This table collects calculated mean nearest-neighbour distance and Debye temperature for 7 crystals that contain scandium, obtained with MACE-MPA-0 as implemented in MACE. The mean atomic mass is not a result of the calculations but follows directly from the formula.

| crystal | structure | mean nearest-neighbour distance (Å) | elastic Debye temperature (K) | mean atomic mass (u) |
|---|---|---|---|---|
| YSc2AlN4 | P1 | 2.1138 | 714 | 33 |
| Sc3In2N5 | Immm | 2.2601 | 641 | 43 |
| Sr2ScNbO6 | P4/mmm | 2.1610 | 571 | 41 |
| ScAlBi2O6 | P4/mmm | 2.0856 | 475 | 59 |
| Sc6Ga2O | Fm-3m | 2.3893 | 418 | 47 |
| Sc2Se2S | P-6m2 | 2.6326 | 262 | 56 |
| TmSc | WC type | 3.3274 | 227 | 107 |

At 714 K, the Debye temperature of YSc2AlN4 is the highest in the table, while TmSc has the lowest, 227 K. There is a tendency for the Debye temperature to be lower where the mean atomic mass is higher. One case against the tendency: Sc3In2N5, with a higher mean atomic mass than Sr2ScNbO6 (43 u against 41 u), has a Debye temperature of 641 K, which is higher than the 571 K of Sr2ScNbO6.

Not all of these crystals need to be makeable, and calculations of this kind do not settle the question. Some exist only on paper.